Point defects in crystals that contain silicon: maximum atomic spin moment and maximum gap near the Fermi level

Calculations with PBE, performed in Quantum ESPRESSO, provide the maximum atomic spin moment and maximum gap near the Fermi level of the 9 point defects in crystals that contain silicon gathered in the following table.

| crystal | crystal structure | defect | max. spin moment of an atom (μB) | max. gap near the Fermi level (eV) |
|---|---|---|---|---|
| Si2N2O | Cmc2_1 | Ga-doped, cell of 30 atoms | 0.112 | 4.6 |
| HfSiO4 | I-4m2 | B-doped, +1% biaxial strain in the (001) plane, cell of 24 atoms | 0.149 | 4.3 |
| MgZnSi2O6 | R3 | 12.5% Ga | 0.076 | 4.1 |
| Zn2SiO4 | I-42d | Zn vacancy, cell of 27 atoms | 0.193 | 2.8 |
| Si2GeN4 | Pm | Ge vacancy (site 1 of 2), cell of 27 atoms | 0.671 | 2.6 |
| Mg4Si3SnN8 | C2 | Ga-doped, cell of 32 atoms | 0.103 | 2.5 |
| Mg2SiSnN4 | I-4 | Ga-doped, cell of 32 atoms | 0.072 | 2.1 |
| HfSi2SnO8 | I-4m2 | Si vacancy (site 2 of 2), cell of 35 atoms | 0.721 | 1.7 |
| Si3N4 | P31c | N vacancy (site 1 of 4), cell of 27 atoms | 0.093 | 1.5 |

The maximum atomic spin moment ranges from 0.072 μB for Ga-doped Mg2SiSnN4 to 0.721 μB for the Si vacancy in HfSi2SnO8. Within this table, the maximum gap near the Fermi level and the maximum atomic spin moment show no clear relation to each other. Averaged over the 3 crystals that contain magnesium, the maximum atomic spin moment is 0.084 μB, while the remaining crystals average 0.323 μB.